Worked example: longitudinal speed of sound, shear modulus and mean nearest-neighbour distance of crystals that contain zinc

This table gives calculated values of longitudinal speed of sound, shear modulus and mean nearest-neighbour distance for 11 crystals that contain zinc. The calculations were done with r2SCAN in GPAW.

```
crystal	longitudinal speed of sound (km/s)	shear modulus (GPa)	mean nearest-neighbour distance (Å)
ZnCd2Te3 (I-4m2)	3.41	17	2.75
ZnCdHgSe3 (P3m1)	3.49	17	2.56
HgZnTe2 (P6_3mc)	3.16	18	2.69
ZnHgSe2 (P3m1)	3.45	19	2.51
Zn2CdTe3 (P3m1)	3.59	21	2.67
ZnCd3S4 (P-43m)	4.48	21	2.42
LiZnSb (half-Heusler)	4.19	31	2.75
ZnAlAsS (R3m)	5.75	40	2.36
ZnSiAs2 (I-42d)	5.52	49	2.39
Zn6Mo (Fm-3m)	4.89	51	2.70
ZnGeP2 (I-42d)	6.19	56	2.34
```

As a rule, crystals with a larger mean nearest-neighbour distance have a lower longitudinal speed of sound, though there are exceptions. Compared with ZnHgSe2, Zn6Mo has the larger mean nearest-neighbour distance (2.70 Å against 2.51 Å), yet its longitudinal speed of sound of 4.89 km/s is higher than the 3.45 km/s of ZnHgSe2.